Results for point defects in crystals that contain magnesium: distance to the site's neighbours, density of states near the Fermi level and change in volume per atom

Each row of the table is one of 9 point defects in crystals that contain magnesium, with its distance to the site's neighbours, density of states near the Fermi level and change in volume per atom as obtained from PBEsol calculations in the unnamed plane-wave code.

| crystal | crystal structure | defect | mean distance to neighbours (Å) | DOS within 0.4 eV of the Fermi level (states/eV per atom) | change in volume (%) |
|---|---|---|---|---|---|
| Mg4CdTe4Se | R-3m | 25% Sb | 3.0757 | 0.196 | 4.23 |
| BaMg2Zn2Si3 | P-4m2 | Cs-doped, cell of 32 atoms | 3.4210 | 0.204 | 1.08 |
| Mg6CuSb | Amm2 | 4.17% In | 3.1020 | 0.352 | -0.28 |
| Mg2VO4 | spinel | 12.5% Cl | 2.2526 | 0.367 | 8.56 |
| MgCu2O3 | Pmmn | 8.33% F | 2.1621 | 0.385 | 2.26 |
| Mg6GaSb | Pmm2 | Si-doped, cell of 32 atoms | 3.0483 | 0.432 | -1.90 |
| MgGa3Ni4 | R-3m | Si-doped, cell of 32 atoms | 2.3721 | 0.458 | -0.34 |
| MgRh6As4 | P-6m2 | Ni-doped, cell of 33 atoms | 2.4015 | 0.471 | -0.61 |
| La6MgAl | P4/mmm | Au-doped, cell of 32 atoms | 3.4542 | 1.262 | -1.38 |

In this table, a larger change in volume per atom mostly goes along with a lower density of states near the Fermi level. One exception is Mg2VO4 with 12.5% Cl compared with Cs-doped BaMg2Zn2Si3: its change in volume per atom is larger, 8.56 % against 1.08 %, but its density of states near the Fermi level of 0.367 states/eV per atom is higher than the 0.204 states/eV per atom of Cs-doped BaMg2Zn2Si3. Of the crystals in the table, Au-doped La6MgAl has the highest density of states near the Fermi level, at 1.262 states/eV per atom, and Mg4CdTe4Se with 25% Sb has the lowest, at 0.196 states/eV per atom.